Fermi velocity and density of states near the Fermi level for a set of crystals of two elements

The table below lists the Fermi velocity and density of states near the Fermi level of 13 crystals of two elements, calculated with PW91 in Elk. The structures used here come from an earlier relaxation with PBEsol, not with the method of the present calculations. You do not need a calculation for the mean atomic mass: it is determined by the formula alone.

<table>
<tr><th>crystal</th><th>structure</th><th>mean Fermi velocity (×10⁵ m/s)</th><th>mean atomic mass (u)</th><th>DOS within 0.2 eV of the Fermi level (states/eV per atom)</th></tr>
<tr><td>Ti2Ni</td><td>antifluorite</td><td>2.15</td><td>51</td><td>1.77</td></tr>
<tr><td>Ni3Pt</td><td>Cu3Au type</td><td>2.56</td><td>93</td><td>1.62</td></tr>
<tr><td>TiAl</td><td>WC type</td><td>2.96</td><td>37</td><td>1.22</td></tr>
<tr><td>HfCo</td><td>CsCl type</td><td>3.77</td><td>119</td><td>1.07</td></tr>
<tr><td>IrW</td><td>Pmma</td><td>5.90</td><td>188</td><td>0.61</td></tr>
<tr><td>NbW</td><td>Cmmm</td><td>7.82</td><td>138</td><td>0.60</td></tr>
<tr><td>GaSb</td><td>NiAs type</td><td>9.53</td><td>96</td><td>0.57</td></tr>
<tr><td>NbW</td><td>CsCl type</td><td>8.44</td><td>138</td><td>0.57</td></tr>
<tr><td>V2C</td><td>CdI2 type</td><td>2.15</td><td>38</td><td>0.53</td></tr>
<tr><td>WB</td><td>Cmcm</td><td>6.71</td><td>97</td><td>0.40</td></tr>
<tr><td>MoP</td><td>WC type</td><td>6.27</td><td>63</td><td>0.38</td></tr>
<tr><td>Al3Cu</td><td>I4/mmm</td><td>12.38</td><td>36</td><td>0.34</td></tr>
<tr><td>BP</td><td>WC type</td><td>14.16</td><td>21</td><td>0.31</td></tr>
</table>

In most cases, the crystals whose density of states near the Fermi level is higher are those whose Fermi velocity is lower. One exception is IrW, whose density of states near the Fermi level of 0.61 states/eV per atom is higher than the 0.53 states/eV per atom of V2C, whilst its Fermi velocity, 5.90 ×10⁵ m/s, is higher than 2.15 ×10⁵ m/s.